For 12 cadmium vacancies, the outward shift of the neighbours, maximum shift of a host atom and defect formation energy have been calculated with SevenNet-0, using SevenNet 0.13.0. The results are collected in the table below.

| crystal | crystal structure | defect | mean outward shift of neighbours (Å) | max. shift of a host atom (Å) | defect formation energy (eV) |
|---|---|---|---|---|---|
| CdSnF6 | R-3 | Cd vacancy, cell of 31 atoms | 0.146 | 0.178 | 8.12 |
| In2CdO4 | Imma | Cd vacancy, cell of 27 atoms | 0.119 | 0.151 | 4.74 |
| Zn3CdO4 | P3m1 | Cd vacancy, cell of 31 atoms | 0.057 | 0.253 | 4.15 |
| ZnCdO2 | P3m1 | Cd vacancy, cell of 35 atoms | 0.102 | 0.268 | 4.13 |
| ScAlCdO4 | R3m | Cd vacancy, cell of 27 atoms | 0.043 | 0.158 | 4.10 |
| MgZnCd2O4 | Pm | Cd vacancy (site 2 of 2), cell of 31 atoms | 0.241 | 0.526 | 3.75 |
| CdS | wurtzite | Cd vacancy, cell of 35 atoms | -0.126 | 0.141 | 3.43 |
| Zn2Cd2HgS5 | R3m | Cd vacancy (site 2 of 2), cell of 29 atoms | -0.218 | 0.254 | 2.96 |
| ZnCd5Se3S3 | P3m1 | Cd vacancy (site 2 of 5), cell of 35 atoms | -0.249 | 0.312 | 2.75 |
| Cd3TeSeS | P3m1 | Cd vacancy (next to 3 Se and 1 Te), cell of 23 atoms | -0.200 | 0.214 | 2.18 |
| CdHg2Te2Se | P3m1 | Cd vacancy, cell of 23 atoms | -0.099 | 0.257 | 1.68 |
| NaCd3 | Fm-3m | Cd vacancy (next to 8 Cd), cell of 31 atoms | -0.243 | 0.243 | 0.63 |

The highest defect formation energy in the table belongs to the Cd vacancy in CdSnF6 (8.12 eV), the lowest to the Cd vacancy in NaCd3 (0.63 eV). A larger outward shift of the neighbours is, for the most part, accompanied by a higher defect formation energy. One departure from the trend concerns the Cd vacancy in MgZnCd2O4 and the Cd vacancy in Zn3CdO4. With an outward shift of the neighbours of 0.241 Å, the Cd vacancy in MgZnCd2O4 lies above the Cd vacancy in Zn3CdO4 at 0.057 Å, but its defect formation energy, 3.75 eV, is lower than that of the Cd vacancy in Zn3CdO4, 4.15 eV. All defects considered are neutral. Their energies are given for atoms exchanged with the pure elements.